Below are the density of states near the Fermi level and Fermi velocity of 7 crystals of two elements. These were computed, not measured. We used vdW-DF-cx as run in VASP. We did not relax the structures here. That had been done earlier with PBE. The mean atomic mass was not a result of the calculations. It followed from the formula.

```
crystal,structure,DOS within 0.2 eV of the Fermi level (states/eV per atom),mean Fermi velocity (×10⁵ m/s),mean atomic mass (u)
NbW2,Fmmm,0.457,7.833,153.5
In2Au,R3m,0.437,10.584,142.2
ZnPb,Pmma,0.422,10.622,136.3
TiW,Cmmm,1.417,3.994,115.9
In2Pd,R3m,0.425,7.479,112.0
In2Cu,R3m,0.408,10.409,97.7
ZnCu,Pmma,0.257,11.775,64.5
```

Of all the crystals, TiW reached the highest density of states near the Fermi level: 1.417 states/eV per atom. ZnCu had the lowest density of states near the Fermi level: 0.257 states/eV per atom. Density of states near the Fermi level and Fermi velocity tended to move in opposite directions. A higher density of states near the Fermi level usually came with a lower Fermi velocity. Compare NbW2 with In2Pd. The density of states near the Fermi level of NbW2 was 0.457 states/eV per atom, that of In2Pd was 0.425 states/eV per atom. The Fermi velocity came to 7.833 ×10⁵ m/s and 7.479 ×10⁵ m/s. So the Fermi velocity of NbW2 was higher, against the tendency. The density of states near the Fermi level was almost equal for ZnPb (0.422 states/eV per atom) and In2Pd (0.425 states/eV per atom). The Fermi velocity was not: 10.622 ×10⁵ m/s and 7.479 ×10⁵ m/s.